**Films with (10-10) faces: electron affinity, ionisation energy and band gap**

This table holds the electron affinity, ionisation energy and band gap of 6 films with (10-10) faces. The numbers come from PBE+D4 calculations run in CP2K. Before these calculations, the structures were relaxed with a different method, PBEsol.

```
crystal      crystal structure              film  electron affinity (eV)  ionisation energy (eV)  band gap (eV)
ZnTe(10-10)           wurtzite            14.8 Å                   3.419                     5.1           1.64
GaN(10-10)            wurtzite             5.5 Å                   3.751                     5.7           1.94
ZnO(10-10)            wurtzite            11.2 Å                   4.881                     5.8           0.96
SiC(10-10)              P6_3mc  10.7 Å, H-capped                   2.209                     5.0           2.79
ZnS(10-10)              P6_3mc            10.9 Å                   4.070                     5.1           1.01
BP(10-10)             wurtzite            11.0 Å                   4.494                     5.1           0.61
```

The band gap is largest for SiC(10-10) (2.79 eV) and smallest for BP(10-10) (0.61 eV). Crystals with a larger electron affinity tend to have a smaller band gap. Take GaN(10-10) and ZnTe(10-10). The electron affinity of GaN(10-10) is larger (3.751 eV vs. 3.419 eV), but its band gap is larger (1.94 eV vs. 1.64 eV). This goes against the trend.